# Crystals with the rock-salt structure compared by mean nearest-neighbour distance and density

Below are the mean nearest-neighbour distance and density of 15 crystals with the rock-salt structure, all calculated in the unnamed code at the r2SCAN+SOC level.

| crystal | mean nearest-neighbour distance (Å) | density (g/cm³) |
|---|---|---|
| PbTe | 3.2630 | 8.00 |
| ThTe | 3.1609 | 9.45 |
| PbSe | 3.0828 | 8.11 |
| ScBi | 3.0002 | 7.81 |
| PbS | 2.9813 | 7.50 |
| ThSe | 2.9720 | 9.84 |
| ScSb | 2.9407 | 5.44 |
| GaSb | 2.8717 | 6.71 |
| ThS | 2.8615 | 9.36 |
| CdSe | 2.8423 | 6.92 |
| ScAs | 2.7372 | 4.85 |
| AlSe | 2.7231 | 4.36 |
| ScP | 2.6592 | 3.35 |
| YN | 2.4478 | 5.83 |
| ScN | 2.2490 | 4.30 |

Crystals with a larger mean nearest-neighbour distance mostly have a higher density as well. The trend fails for PbTe against ThSe. With the larger mean nearest-neighbour distance (3.2630 Å against 2.9720 Å), PbTe has the lower density (8.00 g/cm³ against 9.84 g/cm³). The mean nearest-neighbour distance ranges from 2.2490 Å for ScN to 3.2630 Å for PbTe.